Calculated minimum optical phonon frequency, maximum zone-centre phonon frequency without LO shift and volume per atom for 10 crystals of space group Pmn2_1. Method LDA, program CP2K.

| crystal | min. optical phonon at Γ (cm⁻¹) | max. phonon at Γ, no LO shift (cm⁻¹) | volume per atom (Å³) |
|---|---|---|---|
| Bi2PICl2 | 27.33 | 316 | 29.5 |
| In2PBr | 30.35 | 290 | 28.1 |
| GaAlSb2 | 40.66 | 321 | 28.1 |
| Ge7C | 47.08 | 570 | 18.9 |
| ZrTiN | 61.42 | 605 | 13.6 |
| Al2SbAs | 62.24 | 369 | 25.2 |
| CrCS | 75.81 | 852 | 10.5 |
| Al2AsP | 90.41 | 435 | 21.1 |
| FeSbAs | 96.57 | 321 | 16.7 |
| Si3Ge | 99.32 | 504 | 20.1 |

Crystals with a higher maximum zone-centre phonon frequency without LO shift mostly have a smaller volume per atom. Exception: Al2AsP has the higher maximum zone-centre phonon frequency without LO shift (435 cm⁻¹ vs 321 cm⁻¹ for FeSbAs), but its volume per atom is larger (21.1 Å³ vs 16.7 Å³).